## Progress table: maximum atomic spin moment and maximum gap near the Fermi level of point defects in crystals that contain gallium

This report covers 8 point defects in crystals that contain gallium. For each of them I calculated the maximum atomic spin moment and maximum gap near the Fermi level with PBE+D3 in SIESTA, and the table gives the values. The crystal structures used here had already been relaxed with PBE before I ran these calculations.

```
crystal    crystal structure                                                              defect  max. spin moment of an atom (μB)  max. gap near the Fermi level (eV)
AlGa2N3                 P3m1                          Al vacancy (site 2 of 2), cell of 35 atoms                               0.6                               1.332
Ga2CdS4                  I-4                          Ga vacancy (site 2 of 2), cell of 34 atoms                               0.6                               1.722
Zn3Ga2O6                 R3m                                                             5.56% N                               0.5                               0.933
GaIn3O6                   R3                          In vacancy (site 1 of 3), cell of 39 atoms                               0.5                               1.043
GaS                        –                           S-on-Ga antisite, sheet, cell of 36 atoms                               0.5                               1.390
Ga2TeSe                    –  Se-on-Ga antisite (next to 1 Ga and 3 Te), sheet, cell of 64 atoms                               0.3                               0.377
AlGa4InN6               P3m1                                   Ga interstitial, cell of 37 atoms                               0.3                               0.789
Ga2SeS                     –    Ga vacancy (next to 1 Ga, 2 S and 1 Se), sheet, cell of 35 atoms                               0.2                               1.872
```

Among these results, the Se-on-Ga antisite in Ga2TeSe has the smallest maximum gap near the Fermi level (0.377 eV) and the Ga vacancy in Ga2SeS the largest maximum gap near the Fermi level (1.872 eV). Knowing the maximum gap near the Fermi level of a crystal here tells me little about its maximum atomic spin moment. The mean maximum gap near the Fermi level differs between the two groups, at 1.661 eV for the 3 crystals that contain sulfur and 0.895 eV for all others.